# Films with (10-10) faces: ionisation energy, band gap and electron affinity

For 7 films with (10-10) faces, the ionisation energy, band gap and electron affinity were computed at the HSEsol level with VASP. The table gives the results. All crystals entered the calculations in structures previously relaxed with PBE.

| crystal | crystal structure | film | ionisation energy (eV) | band gap (eV) | electron affinity (eV) |
|---|---|---|---|---|---|
| AlN(10-10) | wurtzite | 5.4 Å | 6.56 | 3.681 | 2.9 |
| ZnS(10-10) | P6_3mc | 16.7 Å | 6.54 | 2.856 | 3.7 |
| Zn3Se2S(10-10) | P6_3mc | 6.9 Å | 6.42 | 2.861 | 3.6 |
| MgTe(10-10) | NiAs type | 14.7 Å | 6.17 | 1.903 | 4.3 |
| ZnTe(10-10) | wurtzite | 11.3 Å | 5.80 | 2.368 | 3.4 |
| CaMgS2(10-10) | R-3m | 4.5 Å | 5.70 | 3.119 | 2.6 |
| BP(10-10) | wurtzite | 11.1 Å | 5.49 | 1.262 | 4.2 |

At the top of the band gap range stands AlN(10-10) with 3.681 eV. At the bottom stands BP(10-10) with 1.262 eV. The table shows a tendency for the band gap to drop as the electron affinity rises. AlN(10-10) and CaMgS2(10-10) go against this tendency. AlN(10-10) has the larger electron affinity (2.9 eV against 2.6 eV), yet its band gap, 3.681 eV, is larger than that of CaMgS2(10-10), 3.119 eV.